Calculated electron affinity, band gap and ionisation energy of films that contain phosphorus

For 12 films that contain phosphorus, I calculated the electron affinity, band gap and ionisation energy with HSE06@PBE, using GPAW. The values are collected below. These values refer to structures relaxed beforehand with PBE.

| crystal | crystal structure | film | electron affinity (eV) | band gap (eV) | ionisation energy (eV) |
|---|---|---|---|---|---|
| AlGa3As2P2(010) | Cm | 6.0 Å | 4.66 | 1.028 | 5.68 |
| Al4GaAs2P3(100) | Imm2 | 5.9 Å | 4.86 | 1.060 | 5.92 |
| AlGa3AsP3(010) | Cm | 5.9 Å | 4.71 | 1.114 | 5.82 |
| Al2Ga3AsP4(100) | Imm2 | 5.9 Å | 4.78 | 1.137 | 5.92 |
| GaBPN(11-20) | R3m | 4.8 Å | 4.45 | 1.372 | 5.82 |
| Li5Zn7In2P7(110) | – | 14 Å, In at the surface | 2.86 | 1.381 | 4.24 |
| Al3GaAs3P(010) | Cm | 10.0 Å | 4.21 | 1.506 | 5.72 |
| Ca4AsPI2(010) | C2/m | 8.7 Å | 2.21 | 2.062 | 4.28 |
| AlGaTlP3(010) | Imm2 | 4.0 Å | 3.62 | 2.078 | 5.69 |
| AlIn3P4(010) | Cm | 8.3 Å | 3.68 | 2.112 | 5.79 |
| Ga3InP4(11-20) | P3m1 | 4.0 Å | 3.53 | 2.681 | 6.21 |
| Al4GaAsP4(010) | Cm | 3.9 Å | 3.43 | 2.897 | 6.32 |

On the whole, the electron affinity runs against the band gap: where the band gap is larger, the electron affinity is usually smaller. Compare AlIn3P4(010) with Li5Zn7In2P7(110). The band gap is 2.112 eV for AlIn3P4(010) and 1.381 eV for Li5Zn7In2P7(110), so it is larger for AlIn3P4(010), yet the electron affinity of AlIn3P4(010), 3.68 eV, is larger than the 2.86 eV of Li5Zn7In2P7(110).